The table below lists the electron affinity and band gap of 16 films that contain aluminium, all calculated with LDA in VASP. Before the calculations, all structures were relaxed with a different method, PBEsol.

| crystal | crystal structure | film | electron affinity (eV) | band gap (eV) |
|---|---|---|---|---|
| Al5InN6(010) | C2/m | 8.9 Å | 4.420 | 0.3 |
| GaAlN2(11-20) | P3m1 | 9.4 Å | 3.821 | 2.3 |
| Al3InN4(010) | Cm | 8.0 Å | 4.152 | 1.6 |
| Al2In3As5(100) | Imm2 | 6.3 Å | 4.924 | 0.4 |
| Al4GaAs5(100) | Imm2 | 4.0 Å | 3.953 | 1.8 |
| AlN(10-10) | wurtzite | 8.1 Å | 3.365 | 2.6 |
| AlAgSeS(010) | Cc | 4.1 Å | 3.871 | 2.5 |
| AlCuO2(11-20) | P6_3/mmc | 7.1 Å | 3.500 | 1.6 |
| AlNO4(100) | P2_1 | 3.9 Å | 3.187 | 5.0 |
| ScAlN2(11-20) | P3m1 | 6.7 Å | 2.460 | 2.2 |
| AlPS4(100) | I-4 | 11.1 Å | 4.766 | 1.8 |
| GaAlAs2(11-20) | R3m | 16.0 Å | 4.463 | 0.8 |
| AlPO4(001) | P2_1 | 4.5 Å | 3.018 | 5.5 |
| VAlC2(11-20) | R3m | 8.1 Å | 4.179 | 0.6 |
| AlP(11-20) | wurtzite | 3.9 Å | 4.036 | 2.1 |
| SrAl2InSb(11-20) | P3m1 | 4.5 Å | 3.657 | 0.5 |

The electron affinity ranges from 2.460 eV for ScAlN2(11-20) to 4.924 eV for Al2In3As5(100). In most cases, the crystal with the larger electron affinity has the smaller band gap. A counterexample is found in AlPS4(100) and SrAl2InSb(11-20): 4.766 eV against 3.657 eV in electron affinity, so AlPS4(100) has the larger electron affinity, but 1.8 eV against 0.5 eV in band gap, so its band gap is larger. Among the crystals that contain oxygen, 3 in number, the electron affinity averages 3.235 eV. The other crystals average 4.005 eV.